Calculated mean nearest-neighbour distance and density of crystals of space group R3

Here you find 18 crystals of space group R3 with their mean nearest-neighbour distance and density, all calculated with PET-OMat-S using UPET 0.3.1.

| crystal | mean nearest-neighbour distance (Å) | density (g/cm³) |
|---|---|---|
| Si11Sn | 2.3816 | 2.8 |
| Al3GaS6 | 2.4003 | 3.2 |
| Al5BN6 | 1.7694 | 3.3 |
| Mg2VBO6 | 1.6667 | 3.5 |
| V3Al3N8 | 1.7973 | 3.5 |
| Si3Sn | 2.4352 | 3.6 |
| V3Al3As8 | 2.4750 | 3.9 |
| Mg2ZrHfS6 | 2.5303 | 4.0 |
| V2AlGaO6 | 1.9388 | 4.9 |
| Ga3PN2 | 2.0488 | 5.1 |
| Sc2GaInO6 | 2.0385 | 5.2 |
| Ni3SO6 | 1.7973 | 5.4 |
| Ti2FeRuO6 | 1.9518 | 5.5 |
| Al3Co4Si | 2.3379 | 6.1 |
| Cd2SiGeO6 | 1.9141 | 6.2 |
| LaFe2BiO6 | 2.0830 | 7.3 |
| TaWMoP3 | 2.4806 | 10.2 |
| CrPt3Si4 | 2.4908 | 11.2 |

Of all entries, CrPt3Si4 has the highest density, at 11.2 g/cm³, and Si11Sn the lowest, at 2.8 g/cm³. Among these crystals, knowing the mean nearest-neighbour distance tells me little about the density. With mean nearest-neighbour distance values of 2.4750 Å and 2.4908 Å, V3Al3As8 and CrPt3Si4 are hard to tell apart by mean nearest-neighbour distance. Their density separates them clearly, 3.9 g/cm³ against 11.2 g/cm³.